Here are the density of states near the Fermi level and work function I calculated for 16 films with (110) faces, using LDA as implemented in GPAW. Before these calculations, the structures were relaxed with PBEsol.

```
crystal       crystal structure                     film  DOS within 0.2 eV of the Fermi level (states/eV per atom)  work function (eV)
Li2AgPb(110)              F-43m                    4.7 Å                                                      0.448                 4.0
BeCo2Si(110)            Heusler                    3.8 Å                                                      0.922                 5.2
HfTaC2(110)              P4/mmm                    4.5 Å                                                      0.282                 3.5
MoB4(110)                  Immm                    7.6 Å                                                      0.265                 5.3
Li2GaPd(110)              F-43m                   10.6 Å                                                      0.349                 3.9
Co(110)                     fcc                    4.9 Å                                                      1.240                 3.8
TiSiGe(110)                Fdd2                    8.5 Å                                                      0.518                 4.5
HfTiSi4(110)               F222                    8.4 Å                                                      0.612                 4.3
TaAl(110)                     –  12 Å, Al at the surface                                                      0.554                 4.4
In(110)                       –  13 Å, In at the surface                                                      0.575                 4.1
Al3Rh(110)               P4/mmm                    4.0 Å                                                      0.579                 4.6
Ta(110)                     bcc                    9.3 Å                                                      1.278                 5.0
NiSiGe(110)        half-Heusler                    9.8 Å                                                      0.339                 5.0
Ca2MgHg(110)                  –  10 Å, Mg at the surface                                                      0.812                 3.4
Rh(110)                     fcc                    6.7 Å                                                      1.829                 4.9
WO2(110)                      –   10 Å, O at the surface                                                      0.341                 5.4
```

No crystal in the table has a density of states near the Fermi level above that of Rh(110), which is 1.829 states/eV per atom, or below that of MoB4(110), which is 0.265 states/eV per atom. As far as this table goes, the density of states near the Fermi level shows no clear dependence on the work function.